# Mean nearest-neighbour distance, density and formation energy across crystals that contain selenium

Each row holds one of 16 crystals that contain selenium, with its mean nearest-neighbour distance, density and formation energy as calculated by PBEsol in VASP.

| crystal | structure | mean nearest-neighbour distance (Å) | density (g/cm³) | formation energy (eV/atom) |
|---|---|---|---|---|
| PtPbTeSe | R3m | 2.759 | 10.13 | -0.25 |
| Bi2Se | P-3m1 | 3.011 | 9.15 | -0.17 |
| Pb4TeSe3 | R-3m | 3.075 | 8.37 | -0.49 |
| CdHgPb6Te6Se2 | Imm2 | 2.905 | 8.13 | -0.33 |
| Ag2Se | antifluorite | 2.725 | 7.85 | 0.01 |
| ZrHf3Se8 | Amm2 | 2.650 | 7.58 | -1.05 |
| LiBiSe2 | P4mm | 2.686 | 6.38 | -0.66 |
| Ga2TeSe | Ima2 | 2.677 | 5.91 | -0.29 |
| Cd5PbTeSe3S2 | Cm | 2.608 | 5.63 | -0.47 |
| Mg4SnTe4Se | R3m | 2.918 | 5.17 | -0.76 |
| Sn4Se7S | P1 | 2.518 | 4.89 | -0.27 |
| MgCdTeSe | I2_12_12_1 | 2.654 | 4.70 | -0.73 |
| Mg6Te4SeS | Cm | 2.791 | 4.54 | -0.96 |
| ZrTiSeS3 | Amm2 | 2.447 | 4.04 | -1.27 |
| Si3SeO8 | C2 | 1.639 | 2.79 | -2.25 |
| KLiH2Se2 | P-4m2 | 2.012 | 2.61 | -0.52 |

The density ranges from 2.61 g/cm³ for KLiH2Se2 to 10.13 g/cm³ for PtPbTeSe. Crystals with a larger mean nearest-neighbour distance mostly have a higher density as well. The tendency does not hold for Mg6Te4SeS and ZrHf3Se8. Although Mg6Te4SeS has a larger mean nearest-neighbour distance (2.791 Å, against 2.650 Å for ZrHf3Se8), its density of 4.54 g/cm³ is lower than the 7.58 g/cm³ of ZrHf3Se8. A further exception involves Mg4SnTe4Se and Ag2Se. Mg4SnTe4Se has the larger mean nearest-neighbour distance (2.918 Å against 2.725 Å), but its density is lower (5.17 g/cm³ against 7.85 g/cm³). The 4 crystals that contain lead have a mean density of 8.06 g/cm³. The others average 5.47 g/cm³. PtPbTeSe and Mg6Te4SeS match closely in mean nearest-neighbour distance (2.759 Å against 2.791 Å) and still differ clearly in density (10.13 g/cm³ against 4.54 g/cm³).